## Computed mean nearest-neighbour distance, formation energy and density of states near the Fermi level for crystals that contain tungsten

Here we collect mean nearest-neighbour distance, formation energy and density of states near the Fermi level of 10 crystals that contain tungsten, each value calculated with rev-vdW-DF2 using VASP.

| crystal | mean nearest-neighbour distance (Å) | formation energy (eV/atom) | DOS within 0.2 eV of the Fermi level (states/eV per atom) |
|---|---|---|---|
| WMoSb2Cl2 (P-6m2) | 2.683 | 0.0046 | 0.9 |
| TiWTe4 (Cm) | 2.746 | -0.2860 | 0.6 |
| WSbS3 (P3m1) | 2.437 | -0.1098 | 0.6 |
| VWS4 (Cm) | 2.365 | -0.9964 | 0.5 |
| PtWTe2S2 (P3m1) | 2.579 | -0.3094 | 0.5 |
| HfWTe2S2 (P-6m2) | 2.651 | -0.7929 | 0.5 |
| TaWSe2S2 (P-6m2) | 2.511 | -0.8795 | 0.5 |
| TiWO4 (I-4m2) | 1.962 | -2.5795 | 0.3 |
| Ti2WS6 (P-6m2) | 2.425 | -1.1848 | 0.3 |
| ZrWSnS6 (P3m1) | 2.524 | -0.8877 | 0.2 |

The formation energy spans from -2.5795 eV/atom for TiWO4 to 0.0046 eV/atom for WMoSb2Cl2. The table shows the formation energy mostly following the density of states near the Fermi level: higher density of states near the Fermi level, higher formation energy.

Compare TiWO4 with ZrWSnS6: the density of states near the Fermi level of TiWO4 is higher (0.3 states/eV per atom against 0.2 states/eV per atom), and still its formation energy is lower, at -2.5795 eV/atom against -0.8877 eV/atom. Among these crystals, 3 contain titanium. Their formation energy averages -1.3501 eV/atom, while the rest average -0.5673 eV/atom.